Calculated ionisation energy and electron affinity of films that contain silicon

Here we look at 12 films that contain silicon. For each one, the table gives the ionisation energy and electron affinity, calculated with LDA using SIESTA. The crystal structures themselves come from an earlier relaxation with r2SCAN, a separate method.

<table>
<tr><th>crystal</th><th>crystal structure</th><th>film</th><th>ionisation energy (eV)</th><th>electron affinity (eV)</th></tr>
<tr><td>SiO2(100)</td><td>rutile</td><td>10.5 Å</td><td>8.8</td><td>4.1</td></tr>
<tr><td>CaLi2SiO4(100)</td><td>I-42m</td><td>5.0 Å</td><td>6.7</td><td>3.3</td></tr>
<tr><td>Zn2SiO4(010)</td><td>Pbam</td><td>9.4 Å</td><td>5.8</td><td>3.5</td></tr>
<tr><td>ZnSiN2(100)</td><td>Pna2_1</td><td>7.9 Å</td><td>5.7</td><td>3.5</td></tr>
<tr><td>CuSiAsS(11-20)</td><td>R3m</td><td>3.8 Å</td><td>5.5</td><td>4.2</td></tr>
<tr><td>IrSi(001)</td><td>P2_13</td><td>4.7 Å</td><td>5.1</td><td>5.0</td></tr>
<tr><td>NaLiSiH6(110)</td><td>F-43m</td><td>5.0 Å</td><td>4.9</td><td>2.9</td></tr>
<tr><td>WSiC2(11-20)</td><td>R3m</td><td>6.2 Å</td><td>4.9</td><td>4.8</td></tr>
<tr><td>SiGe(11-20)</td><td>wurtzite</td><td>7.9 Å, H-capped</td><td>4.8</td><td>3.2</td></tr>
<tr><td>SiC(100)</td><td>C2/m</td><td>10.0 Å</td><td>4.5</td><td>3.7</td></tr>
<tr><td>Si5Sn(010)</td><td>Imm2</td><td>5.9 Å, H-capped</td><td>4.4</td><td>3.3</td></tr>
<tr><td>Mg2Si(311)</td><td>antifluorite</td><td>17.2 Å</td><td>3.5</td><td>3.5</td></tr>
</table>

In this table, the ionisation energy and the electron affinity are not related in any clear way. The electron affinity runs from 2.9 eV for NaLiSiH6(110) up to 5.0 eV for IrSi(001).